# Calculated work function, density of states near the Fermi level and surface energy of films that contain lanthanum

For this part of the work we calculated the work function, density of states near the Fermi level and surface energy of 9 films that contain lanthanum, using PBE as implemented in Quantum ESPRESSO 7.5, and the results are collected in the table below.

| crystal | crystal structure | film | work function (eV) | DOS within 0.2 eV of the Fermi level (states/eV per atom) | surface energy (J/m²) |
|---|---|---|---|---|---|
| LaHg(110) | CsCl type | 16.6 Å | 3.0 | 1.326 | 0.663 |
| LaCoSi(100) | P4/nmm | 8.1 Å | 3.0 | 0.592 | 1.121 |
| LaMnSi2(001) | Cmcm | 8.1 Å | 3.6 | 0.650 | 1.337 |
| LaYSb2(11-20) | R-3m | 6.8 Å | 3.7 | 0.538 | 1.017 |
| LaMgHg2(110) | Heusler | 7.9 Å | 3.5 | 0.879 | 0.735 |
| LaB5P(110) | P4mm | 8.9 Å | 3.9 | 0.297 | 1.891 |
| La2Sb(100) | I4/mmm | 7.0 Å | 2.8 | 1.610 | 0.788 |
| LaMnFeGe2(100) | I-4m2 | 6.2 Å | 3.7 | 0.762 | 1.396 |
| LaMnSi(100) | P4/nmm | 8.0 Å | 2.9 | 1.006 | 1.171 |

The work function ranges from 2.8 eV for La2Sb(100) up to 3.9 eV for LaB5P(110). Looking across the table, the density of states near the Fermi level and the work function mostly move in opposite directions, so that a higher density of states near the Fermi level usually comes with a smaller work function. The comparison between LaMnFeGe2(100) and LaCoSi(100) runs the other way. Although the density of states near the Fermi level of LaMnFeGe2(100) is higher, at 0.762 states/eV per atom against 0.592 states/eV per atom, its work function is larger, at 3.7 eV against 3.0 eV.